In this section we turn to 13 gallium-doped crystals, whose density of states near the Fermi level, substitution energy and change in volume per atom were calculated with PBEsol using the unnamed code and are set out in the table below.

```
crystal     crystal structure                      defect  DOS within 0.4 eV of the Fermi level (states/eV per atom)  substitution energy (eV)  change in volume (%)
HfSi2                    Cmcm  Ga-doped, cell of 30 atoms                                                       0.22                     0.035                   0.4
Zn2Ni2SbAs               P4mm  Ga-doped, cell of 24 atoms                                                       0.37                    -0.347                  -0.4
Ti2InN               P6_3/mmc  Ga-doped, cell of 32 atoms                                                       0.51                    -0.371                  -1.2
FeSi                CsCl type  Ga-doped, cell of 32 atoms                                                       0.28                     0.709                   0.5
Ti10Si3Ge3              P-62m  Ga-doped, cell of 32 atoms                                                       0.71                     0.897                   0.5
Ti4Co7Ge6               Im-3m  Ga-doped, cell of 34 atoms                                                       0.71                     0.242                   0.0
VB2                    P6/mmm  Ga-doped, cell of 24 atoms                                                       0.40                     4.237                   5.8
Al3Ru2                 I4/mmm  Ga-doped, cell of 45 atoms                                                       0.33                     0.484                   0.0
Ru2B3                P6_3/mmc  Ga-doped, cell of 40 atoms                                                       0.25                     2.186                   2.7
Ni3IrSi3Ge                 Pm  Ga-doped, cell of 32 atoms                                                       0.29                     0.349                   0.5
CuSn2Sb3                   Cc  Ga-doped, cell of 36 atoms                                                       0.19                    -0.286                  -1.4
TiAlCo2               Heusler  Ga-doped, cell of 32 atoms                                                       0.58                     0.287                  -0.1
YB6                     Pm-3m  Ga-doped, cell of 28 atoms                                                       0.13                     3.290                   6.5
```

A tendency can be seen between the two properties, in that a larger change in volume per atom usually comes with a higher substitution energy. A departure from this tendency is seen for Ga-doped HfSi2 and Ga-doped TiAlCo2. Of the two, Ga-doped HfSi2 has the larger change in volume per atom, 0.4 % compared with -0.1 %, whereas its substitution energy, 0.035 eV, is lower than the 0.287 eV of Ga-doped TiAlCo2.

Grouping the crystals shows a mean substitution energy of 3.238 eV for the 3 that contain boron, set against 0.200 eV for all the others. The substitution energies range from -0.371 eV for Ga-doped Ti2InN up to 4.237 eV for Ga-doped VB2.

Only neutral defects are treated, and each energy is for atoms exchanged with the pure elements.